## Band gaps of crystals of three elements

Calculations with B1WC in VASP 6.6.1 provide the band gaps of the 14 crystals of three elements shown in the table below. The crystal structures had been relaxed beforehand with HSE06. The mean atomic mass given in the table is not a result of the calculations but follows directly from the formula.

| crystal | band gap (eV) | mean atomic mass (u) |
|---|---|---|
| ZrSiO4 (I4_1/amd) | 6.296 | 30.6 |
| Ca2GeO4 (I4/mmm) | 4.819 | 31.0 |
| ScVO4 (I4_1/amd) | 4.078 | 26.6 |
| BaSrO2 (P-3m1) | 3.938 | 64.2 |
| AlAgS2 (I-42d) | 3.025 | 49.7 |
| AlCuS2 (R-3m) | 2.559 | 38.7 |
| ZrSiS4 (I4_1/amd) | 2.554 | 41.3 |
| AgGaS2 (I-42d) | 2.101 | 60.4 |
| Na3VTe4 (P-43m) | 2.077 | 78.8 |
| GaCuS2 (I-42d) | 2.003 | 49.3 |
| GaCuS2 (R-3m) | 1.595 | 49.3 |
| MgPb2S3 (Immm) | 1.248 | 89.1 |
| Ge4Te3Se (Cm) | 0.837 | 94.0 |
| MgSn2S3 (Immm) | 0.528 | 59.7 |

As a rule, though with some exceptions, the crystals with a larger band gap are those with a lower mean atomic mass. BaSrO2 departs from this tendency. Its band gap is larger than that of GaCuS2 (I-42d) (3.938 eV against 2.003 eV), yet its mean atomic mass is higher (64.2 u against 49.3 u).

At the extremes of the table are ZrSiO4, whose band gap of 6.296 eV is the largest band gap listed, and MgSn2S3, whose band gap of 0.528 eV is the smallest band gap. The 4 crystals that contain oxygen have a mean band gap of 4.783 eV, compared with 1.853 eV for the remainder.